The rows hold 6 crystals of three elements. Their heat capacity at 300 K and lattice thermal conductivity at 300 K are calculated values, obtained with PET-OMAD-S in UPET 0.3.1.

```
crystal	structure	isobaric heat capacity at 300 K (J/(K·mol of atoms))	lattice thermal conductivity at 300 K (W/(m K))
YPtSb	half-Heusler	24.4	6.40
Be2TeS	P-4m2	19.9	54.25
BAsO4	I-4	15.1	44.23
ZnBeS2	P-4m2	20.6	30.36
MgZnO2	P3m1	19.4	37.92
KMgF3	cubic perovskite	22.2	5.67
```

The heat capacity at 300 K ranges from 15.1 J/(K·mol of atoms) for BAsO4 to 24.4 J/(K·mol of atoms) for YPtSb. Heat capacity at 300 K and lattice thermal conductivity at 300 K run in opposite directions, as a rule. A higher heat capacity at 300 K mostly comes with a lower lattice thermal conductivity at 300 K. One exception is YPtSb. Its heat capacity at 300 K is higher than that of KMgF3, 24.4 J/(K·mol of atoms) against 22.2 J/(K·mol of atoms). Yet its lattice thermal conductivity at 300 K is higher, 6.40 W/(m K) against 5.67 W/(m K).